In this example, SevenNet 0.13.0 and SevenNet-l3i5 were used to calculate the elastic constant C13 and shear modulus for 6 crystals of space group P3m1 that contain boron, and the results are collected in the table below.

| crystal | C13 (GPa) | shear modulus (GPa) |
|---|---|---|
| CrW3B8 | 230.7 | 124 |
| FeW3B8 | 220.0 | 110 |
| GaB2SbP2 | 47.4 | 55 |
| AlB2SbP2 | 39.1 | 57 |
| GaInBAs3 | 38.4 | 20 |
| AlBBiAs | 29.4 | 27 |

One trend stands out: when the elastic constant C13 is higher, the shear modulus is in most cases higher too. Exceptions do occur, such as GaB2SbP2 compared with AlB2SbP2. With 47.4 GPa against 39.1 GPa, GaB2SbP2 has the higher elastic constant C13, but its shear modulus (55 GPa) is lower than that of AlB2SbP2 (57 GPa). The highest elastic constant C13 belongs to CrW3B8, at 230.7 GPa. At the other end sits AlBBiAs, whose elastic constant C13 of 29.4 GPa is the lowest in the table. Calculations of this kind do not tell us whether all of these crystals can be made, and some of them exist only on paper.